Calculations with r2SCAN in the unnamed code gave the density of states near the Fermi level, maximum shift of a host atom, outward shift of the neighbours and defect formation energy shown below for 8 point defects in crystals that contain carbon.

| crystal | crystal structure | defect | DOS within 0.4 eV of the Fermi level (states/eV per atom) | max. shift of a host atom (Å) | mean outward shift of neighbours (Å) | defect formation energy (eV) |
|---|---|---|---|---|---|---|
| Ti4C3N | Pm-3m | N-on-C antisite, cell of 32 atoms | 0.24 | 0.0 | 0.01 | -1.9 |
| Si2GeSnC2 | I-4m2 | Ge vacancy, cell of 29 atoms | 0.01 | 0.4 | -0.28 | -0.6 |
| HfNbC2 | P4/mmm | Nb vacancy, cell of 31 atoms | 0.23 | 0.1 | 0.11 | 6.0 |
| HfTa2C3 | Immm | Ta vacancy, cell of 29 atoms | 0.22 | 0.1 | 0.10 | 5.0 |
| ZrHf3C4 | Pmmm | Hf vacancy (site 1 of 2), cell of 31 atoms | 0.24 | 0.1 | 0.11 | 9.5 |
| Hf6Al2CN | C2/m | Hf vacancy (next to 1 C and 1 N), cell of 29 atoms | 0.53 | 0.1 | 0.05 | 4.2 |
| Si3Ge7C4 | R3m | Ge-on-Si antisite (next to 3 Ge and 1 Si), cell of 42 atoms | 0.14 | 0.0 | 0.04 | 0.2 |
| TiNbCN | C2/m | N vacancy (next to 2 Nb and 4 Ti), cell of 31 atoms | 0.36 | 0.1 | 0.07 | 2.4 |

- The 4 crystals that contain hafnium have a mean outward shift of the neighbours of 0.09 Å. The others average -0.04 Å.
- As a rule, the defect formation energy is higher for the crystals whose outward shift of the neighbours is larger.
- One exception is the N-on-C antisite in Ti4C3N against the Ge vacancy in Si2GeSnC2: the N-on-C antisite in Ti4C3N has the larger outward shift of the neighbours (0.01 Å against -0.28 Å), yet its defect formation energy is lower (-1.9 eV against -0.6 eV).